**Table of maximum gap near the Fermi level, change in volume per atom and distance to the site's neighbours for oxygen-doped crystals**

This table collects maximum gap near the Fermi level, change in volume per atom and distance to the site's neighbours for 21 oxygen-doped crystals, all obtained from r2SCAN calculations in the unnamed plane-wave code.

```
crystal      crystal structure                                                              defect  max. gap near the Fermi level (eV)  change in volume (%)  mean distance to neighbours (Å)
Si3N4                   P6_3/m                                           O-doped, cell of 42 atoms                               4.729                 0.382                            1.798
AlN                zinc blende                                           O-doped, cell of 54 atoms                               3.884                −0.099                            1.959
ZnAl6SiN8                   Pm                                           O-doped, cell of 32 atoms                               3.785                 1.071                            1.994
MgZnSi2N4                   Pc                                           O-doped, cell of 32 atoms                               3.416                 1.265                            1.723
LiGe2N3                 Cmc2_1                                           O-doped, cell of 36 atoms                               3.027                 1.266                            1.869
Si5GeN8                     Pm                                           O-doped, cell of 28 atoms                               2.873                 1.920                            1.857
Ca2NCl                    R-3m                                           O-doped, cell of 28 atoms                               2.642                −1.392                            2.466
Li4HN                   I4_1/a                                           O-doped, cell of 60 atoms                               2.479                −0.374                            2.064
GaN                      I-4m2  O-doped, −2.4% biaxial strain in the (001) plane, cell of 32 atoms                               1.967                 0.857                            2.003
Ge3N4                    I-43d                                           O-doped, cell of 28 atoms                               1.808                 1.857                            1.928
Mg3N2                 P6_3/mmc                                           O-doped, cell of 70 atoms                               1.711                 0.800                            2.283
Sc4InN5                   C2/m                                           O-doped, cell of 30 atoms                               1.270                −0.231                            2.302
Ca3LiMgB3N6               R-3m                                           O-doped, cell of 28 atoms                               1.270                 0.362                            1.350
Hf3Ge3N8                  Imm2                                           O-doped, cell of 28 atoms                               1.161                 0.446                            2.144
ScInN2                  P4/mmm                                           O-doped, cell of 32 atoms                               0.852                 0.103                            2.345
Y3AlN4                    R-3m                                           O-doped, cell of 32 atoms                               0.790                −0.588                            2.429
Sr6AlGaN6                  P-6                                           O-doped, cell of 28 atoms                               0.673                 0.348                            1.928
Sc2AlN3                 P4/mmm                                           O-doped, cell of 48 atoms                               0.666                −0.071                            2.239
Ga5InN6                   P3m1                                           O-doped, cell of 36 atoms                               0.510                 1.020                            2.047
YSc2N3                    Cmcm                                           O-doped, cell of 24 atoms                               0.432                −0.522                            2.351
In2Ag2Se3S                  C2                                           O-doped, cell of 32 atoms                               0.425                −2.964                            2.234
```

The distance to the site's neighbours and the change in volume per atom tend to move in opposite directions. Where the distance to the site's neighbours is larger, the change in volume per atom is mostly smaller. The tendency does not hold for O-doped Mg3N2 and O-doped AlN. Although O-doped Mg3N2 has the larger distance to the site's neighbours, 2.283 Å against 1.959 Å, its change in volume per atom of 0.800 % is larger than the −0.099 % of O-doped AlN.

Averaged over the 3 crystals that contain lithium, the distance to the site's neighbours is 1.761 Å. Over the remaining crystals it is 2.113 Å. The distance to the site's neighbours of O-doped Sc2AlN3, 2.239 Å, is close to that of O-doped In2Ag2Se3S, 2.234 Å. Their changes in volume per atom differ clearly: −0.071 % against −2.964 %.